For 7 films with (001) faces that contain tellurium, the surface energy, electron affinity, minimum direct gap and mean nearest-neighbour distance were calculated with r2SCAN using VASP, and the results are given below.

| crystal | crystal structure | film | surface energy (J/m²) | electron affinity (eV) | minimum direct gap (eV) | mean nearest-neighbour distance (Å) |
|---|---|---|---|---|---|---|
| YbTe(001) | rock salt | 12.5 Å | 0.41 | 2.9 | 1.996 | 3.11 |
| PbTe(001) | rock salt | 19.3 Å | 0.20 | 3.5 | 1.325 | 3.11 |
| SnTe(001) | rock salt | 15.7 Å | 0.21 | 3.8 | 0.517 | 3.04 |
| MgTe(001) | rock salt | 9.0 Å | 0.31 | 4.2 | 1.780 | 2.90 |
| Pb4TeSe2S(001) | C2/m | 21.3 Å | 0.41 | 4.3 | 1.006 | 2.91 |
| RuTe2(001) | Pa-3 | 12.8 Å | 0.89 | 4.5 | 0.546 | 2.60 |
| AuTeI(001) | P2_1/c | 10.7 Å | 0.18 | 4.9 | 1.305 | 2.64 |

Crystals with a larger electron affinity mostly had a smaller mean nearest-neighbour distance. One exception was Pb4TeSe2S(001): its electron affinity was larger than that of MgTe(001) (4.3 eV against 4.2 eV), yet its mean nearest-neighbour distance was larger (2.91 Å against 2.90 Å).